This table collects calculated values of shear modulus, maximum zone-centre phonon frequency without LO shift and bulk modulus for 9 crystals of space group Pm. The calculations used SevenNet-0 as implemented in SevenNet 0.13.0.

```json
[
  {"crystal": "Zn3Pt3Sn2", "shear modulus (GPa)": 18, "max. phonon at Γ, no LO shift (cm⁻¹)": 217.1, "bulk modulus (GPa)": 78},
  {"crystal": "Zn2Hg2Te3Se", "shear modulus (GPa)": 12, "max. phonon at Γ, no LO shift (cm⁻¹)": 161.6, "bulk modulus (GPa)": 40},
  {"crystal": "CuAg11Sn4", "shear modulus (GPa)": 11, "max. phonon at Γ, no LO shift (cm⁻¹)": 140.0, "bulk modulus (GPa)": 74},
  {"crystal": "Ni3PdSiGe3", "shear modulus (GPa)": 30, "max. phonon at Γ, no LO shift (cm⁻¹)": 350.0, "bulk modulus (GPa)": 139},
  {"crystal": "Ta2W2Si5Ge3", "shear modulus (GPa)": 53, "max. phonon at Γ, no LO shift (cm⁻¹)": 299.1, "bulk modulus (GPa)": 169},
  {"crystal": "Na2PNO6", "shear modulus (GPa)": 6, "max. phonon at Γ, no LO shift (cm⁻¹)": 1434.7, "bulk modulus (GPa)": 15},
  {"crystal": "Ni2PdIrGe4", "shear modulus (GPa)": 26, "max. phonon at Γ, no LO shift (cm⁻¹)": 249.0, "bulk modulus (GPa)": 137},
  {"crystal": "Ni2AuPtSi4", "shear modulus (GPa)": 23, "max. phonon at Γ, no LO shift (cm⁻¹)": 377.1, "bulk modulus (GPa)": 135},
  {"crystal": "La2LuScO6", "shear modulus (GPa)": 41, "max. phonon at Γ, no LO shift (cm⁻¹)": 564.7, "bulk modulus (GPa)": 133}
]
```

Among these crystals, Ta2W2Si5Ge3 reaches the highest shear modulus. The crystal with the lowest shear modulus is Na2PNO6. On the whole, the crystals with the higher shear modulus are also those with the higher bulk modulus.

Compare La2LuScO6 with Ni2PdIrGe4. The shear modulus is 41 GPa for La2LuScO6 and 26 GPa for Ni2PdIrGe4. The bulk modulus, however, is 133 GPa for La2LuScO6 and 137 GPa for Ni2PdIrGe4, so it is lower for La2LuScO6. The 3 crystals that contain germanium have a mean shear modulus of 36 GPa. The others average 18 GPa.